Below are 15 crystals that contain tin with their volume per atom, density and band gap. The values come from calculations with PBE+D3, run in Quantum ESPRESSO 7.5. The mean atomic mass needs no calculation. The formula alone fixes it.

| crystal | structure | mean atomic mass (u) | volume per atom (Å³) | density (g/cm³) | band gap (eV) |
|---|---|---|---|---|---|
| SnO2 | rutile | 50.24 | 12.5 | 6.7 | 0.7 |
| Sn5C3 | P-43m | 78.70 | 20.7 | 6.3 | 0.0 |
| CdSnO2 | P4mm | 65.78 | 17.4 | 6.3 | 0.6 |
| SnO2 | CdI2 type | 50.24 | 14.0 | 6.0 | 1.9 |
| SnSe2 | CdI2 type | 92.22 | 26.6 | 5.8 | 0.5 |
| SnSe2 | rutile | 92.22 | 28.1 | 5.4 | 0.0 |
| SiSnC2 | P-4m2 | 42.70 | 13.0 | 5.4 | 1.1 |
| ZnSnO2 | P4mm | 54.02 | 16.9 | 5.3 | 1.5 |
| Mg2SnO4 | spinel | 33.05 | 11.5 | 4.8 | 2.0 |
| SnS2 | CdI2 type | 60.94 | 23.3 | 4.3 | 1.3 |
| SnS2 | rutile | 60.94 | 23.8 | 4.2 | 0.0 |
| MgSnO2 | P4mm | 43.75 | 17.3 | 4.2 | 1.5 |
| Mg4SiSnO8 | F-43m | 26.57 | 10.6 | 4.2 | 3.1 |
| Cs2Sn2Br3Cl3 | P-4m2 | 84.93 | 37.6 | 3.7 | 0.7 |
| Mg2Sn | antifluorite | 55.77 | 25.6 | 3.6 | 0.0 |

Where the mean atomic mass is higher, the volume per atom is mostly larger as well. Compare Sn5C3 and Mg2Sn. The mean atomic mass is higher for Sn5C3 (78.70 u) than for Mg2Sn (55.77 u). The volume per atom is smaller for Sn5C3 (20.7 Å³) than for Mg2Sn (25.6 Å³). Cs2Sn2Br3Cl3 has the largest volume per atom in the table, 37.6 Å³. Mg4SiSnO8 has the smallest volume per atom, 10.6 Å³.